Table of volume per atom and estimated Vickers hardness for crystals of space group Imm2

We ran PET-OMat-S calculations in UPET 0.3.1 for 10 crystals of space group Imm2, and the table gives their volume per atom and estimated Vickers hardness.

| crystal | volume per atom (Å³) | estimated Vickers hardness (GPa) |
|---|---|---|
| AlIn4Sb4As | 33.8 | 3 |
| Ga2In3Sb4As | 32.5 | 3 |
| Ga2InSbAs2 | 27.7 | 4 |
| Al2InSbAs2 | 27.5 | 4 |
| AlIn2As2P | 26.3 | 5 |
| Si5Sn | 22.5 | 7 |
| GaInBAs3 | 21.9 | 6 |
| GeSn3C2 | 20.1 | 7 |
| AlIn4AsN4 | 16.9 | 5 |
| GaInBN3 | 10.7 | 11 |

For the volume per atom, the two ends of the table are GaInBN3 at 10.7 Å³ and AlIn4Sb4As at 33.8 Å³. Crystals with a larger volume per atom mostly have a lower estimated Vickers hardness. An exception appears with Si5Sn (volume per atom 22.5 Å³, estimated Vickers hardness 7 GPa) and AlIn4AsN4 (volume per atom 16.9 Å³, estimated Vickers hardness 5 GPa): the crystal with the larger volume per atom, Si5Sn, has the higher estimated Vickers hardness.